Young's modulus, density of states near the Fermi level, c-axis product of resistivity and mean free path and elastic constant C44 across crystals that contain rhenium

Each of the 8 crystals that contain rhenium below appears with its Young's modulus, density of states near the Fermi level, c-axis product of resistivity and mean free path and elastic constant C44. The values come from calculations with PBEsol in the unnamed code.

| crystal | structure | Young's modulus (GPa) | DOS within 0.2 eV of the Fermi level (states/eV per atom) | c-axis product of resistivity and mean free path (×10⁻¹⁶ Ω m²) | C44 (GPa) |
|---|---|---|---|---|---|
| Re2W3 | R-3m | 412.0 | 0.70 | 7.51 | 150.9 |
| Pt3Re | I4/mmm | 404.6 | 0.65 | 13.74 | 196.1 |
| Ta2Re3 | R-3m | 391.6 | 0.63 | 9.03 | 151.1 |
| TaRe2 | CdI2 type | 371.9 | 0.76 | 6.80 | 143.1 |
| NbRe2 | CdI2 type | 348.4 | 0.81 | 5.66 | 140.4 |
| TaReMoP3 | P-6 | 345.2 | 0.35 | 15.89 | 186.8 |
| TiTaRe2 | P4mm | 295.1 | 0.49 | 10.88 | 122.2 |
| Al2Re | P6_3/mmc | 136.6 | 0.33 | 32.10 | 164.4 |

At the top of the range in density of states near the Fermi level stands NbRe2 with 0.81 states/eV per atom. At the bottom stands Al2Re with 0.33 states/eV per atom. The c-axis product of resistivity and mean free path and the density of states near the Fermi level mostly move in opposite directions in this table. Compare Pt3Re with Ta2Re3: the c-axis product of resistivity and mean free path of Pt3Re, 13.74 ×10⁻¹⁶ Ω m², exceeds that of Ta2Re3, 9.03 ×10⁻¹⁶ Ω m², yet the density of states near the Fermi level of Pt3Re, 0.65 states/eV per atom, is higher than the 0.63 states/eV per atom of Ta2Re3.